# Formation energy, volume per atom and density of states near the Fermi level of crystals of four elements

We calculated the formation energy, volume per atom and density of states near the Fermi level of 17 crystals of four elements. The method was PBEsol. The calculations ran in CP2K.

```
crystal      structure  formation energy (eV/atom)  volume per atom (Å³)  DOS within 0.2 eV of the Fermi level (states/eV per atom)
BaZrAg2Sb4        P4mm                      -0.425                26.150                                                       0.40
BaIn2AgIr         I4mm                      -0.166                24.819                                                       0.59
GaIn4As4P         I4mm                      -0.036                21.834                                                       0.54
Zr3GaMo3Sn          R3                      -0.115                18.139                                                       1.10
Ta2NbAs2P           Pm                      -0.261                17.697                                                       0.44
HfW2Si3Ge3        I4mm                      -0.239                15.092                                                       0.24
Pt2Ir2Si3Ge         Pm                      -0.658                14.955                                                       0.15
Ru2MoSi4Ge2         Cm                      -0.345                14.307                                                       0.37
Nb4BCS2          P-3m1                      -0.962                13.760                                                       0.41
CoNi3GePb         P3m1                       0.138                13.736                                                       0.81
Sr2TiNbO6       P4/mmm                      -3.118                12.601                                                       0.19
Ni3RuSi3Ge          R3                      -0.468                12.017                                                       0.36
Al5CoNi3Cu        P4mm                      -0.559                11.961                                                       0.40
Hf2Mo2C3N          R3m                      -0.771                10.906                                                       0.33
ZrHfMo2N4         Pmm2                      -1.258                10.725                                                       0.31
HfTi2Nb2N5         R3m                      -1.720                10.221                                                       0.36
HfTiMo2N4         Pmm2                      -1.270                10.063                                                       0.28
```

CoNi3GePb has the highest formation energy, with 0.138 eV/atom. Sr2TiNbO6 has the lowest, with -3.118 eV/atom. As a rule, a higher formation energy goes with a larger volume per atom in this table. Compare CoNi3GePb with BaZrAg2Sb4. CoNi3GePb has a formation energy of 0.138 eV/atom, BaZrAg2Sb4 one of -0.425 eV/atom. Still, CoNi3GePb has a smaller volume per atom, with 13.736 Å³ against 26.150 Å³. Group the crystals by whether they contain titanium. There are 3 that do, with a mean formation energy of -2.036 eV/atom. The others have a mean formation energy of -0.438 eV/atom.